Crystals of space group R-3m that contain copper, calculated density of states near the Fermi level and density

This page collects calculated density of states near the Fermi level and density for 19 crystals of space group R-3m that contain copper. The calculations were carried out in VASP at the PBE level.

| crystal | DOS within 0.2 eV of the Fermi level (states/eV per atom) | density (g/cm³) |
|---|---|---|
| AlCuTe2 | 0.47 | 6.306 |
| Ni4CuAgSn2 | 0.56 | 9.433 |
| KCu4As2 | 0.28 | 5.674 |
| Cu5Ru2 | 0.88 | 9.705 |
| Al3Cu2 | 0.33 | 4.804 |
| Sc4Al2CuIr | 0.60 | 5.564 |
| Al4CoCu | 0.48 | 4.067 |
| Mg2ZnCu3 | 0.40 | 5.631 |
| Ni3Cu3Si2 | 0.41 | 7.690 |
| Al2Cu3Pt3 | 0.32 | 11.631 |
| Al2Cu5Pt | 0.27 | 9.037 |
| Al4Cu | 0.37 | 3.692 |
| CuMo3 | 1.03 | 9.533 |
| Ca4Cu2PbBi | 0.28 | 5.459 |
| Cu5Ir | 0.62 | 10.424 |
| EuCuO2 | 1.08 | 6.094 |
| Cu5Pt2 | 0.37 | 12.630 |
| RbKCu2O3 | 0.52 | 2.796 |
| Cu3Au3Sn2 | 0.27 | 12.190 |

In this table, density of states near the Fermi level and density do not appear to be related in any clear way.

Not all of these crystals are necessarily possible to make. Calculations of this kind cannot show this, and some of the crystals exist only on paper.